Table of minimum direct gap, maximum zone-centre phonon frequency without LO shift and density for crystals of four elements

This table covers 10 crystals of four elements. For each it gives minimum direct gap, maximum zone-centre phonon frequency without LO shift and density, as calculated with HSE06+D3(BJ) using the unnamed code. Calculations of this kind do not show whether all of these crystals can be made. Some exist only on paper.

| crystal | structure | minimum direct gap (eV) | max. phonon at Γ, no LO shift (cm⁻¹) | density (g/cm³) |
|---|---|---|---|---|
| GaInSeS2 | Cmc2_1 | 2.6 | 400.53 | 4.85 |
| PH13C16O2 | P-1 | 1.9 | 3264.32 | 1.46 |
| La2SeCl2F2 | R-3m | 3.7 | 330.88 | 5.08 |
| H5C5N3O | P-1 | 3.9 | 3637.79 | 1.52 |
| H4C9N2O | C2/m | 2.9 | 3217.41 | 1.66 |
| As2TeH4C | P2_1/c | 1.9 | 2212.07 | 3.36 |
| SnH9C3I | P2_1/m | 5.1 | 3182.14 | 2.59 |
| H4C4NO | C2/c | 3.7 | 3329.48 | 1.47 |
| Zn2SiGeSe6 | R3 | 1.1 | 382.74 | 5.67 |
| H3C8N2O2 | P2_1 | 2.2 | 3287.25 | 1.62 |

The maximum zone-centre phonon frequency without LO shift is highest for H5C5N3O (3637.79 cm⁻¹) and lowest for La2SeCl2F2 (330.88 cm⁻¹). In general, the higher the density, the lower the maximum zone-centre phonon frequency without LO shift.

An exception is H5C5N3O. It has a higher density than PH13C16O2 (1.52 g/cm³ and 1.46 g/cm³), yet a higher maximum zone-centre phonon frequency without LO shift (3637.79 cm⁻¹ and 3264.32 cm⁻¹). Crystals that contain selenium, 3 of them, have a mean maximum zone-centre phonon frequency without LO shift of 371.38 cm⁻¹. The remaining ones have a mean of 3161.49 cm⁻¹.